### Calculated density of states near the Fermi level, net spin moment per atom and degree of spin polarisation near the Fermi level of crystals of space group Cm that contain cobalt

The table below lists the density of states near the Fermi level, net spin moment per atom and degree of spin polarisation near the Fermi level of 12 crystals of space group Cm that contain cobalt. All values were calculated with PBEsol in VASP.

```
crystal    DOS within 0.2 eV of the Fermi level (states/eV per atom)  net moment per atom (μB)  degree of spin polarisation (%)
Al4Co2Ni                                                        0.49                     0.088                            15.27
AlCo                                                            0.85                     0.113                            22.39
Al5Co4Au                                                        0.80                     0.117                            23.73
FeCo2NiB2                                                       1.06                     0.602                            45.55
Fe3CoPt3                                                        0.97                     1.583                            47.16
FeCo5                                                           0.93                     1.693                            51.97
Fe3CoNi3                                                        1.00                     1.574                            58.10
CoCu                                                            0.98                     0.759                            64.56
Co4Cu                                                           1.00                     1.250                            66.44
FeCo3Ni                                                         1.02                     1.587                            66.55
CoNi3Pt2                                                        1.28                     0.746                            67.09
CoNiPd2                                                         1.15                     0.796                            73.95
```

Of the crystals in the table, CoNi3Pt2 has the highest density of states near the Fermi level, at 1.28 states/eV per atom, and Al4Co2Ni has the lowest, at 0.49 states/eV per atom. In most cases, a higher degree of spin polarisation near the Fermi level goes together with a higher density of states near the Fermi level. Comparing CoCu with FeCo2NiB2 shows an exception. The degree of spin polarisation near the Fermi level of CoCu is higher (64.56 % against 45.55 %), while its density of states near the Fermi level is lower (0.98 states/eV per atom against 1.06 states/eV per atom). The mean density of states near the Fermi level is 0.71 states/eV per atom for the 3 crystals that contain aluminium, and 1.04 states/eV per atom for all the others.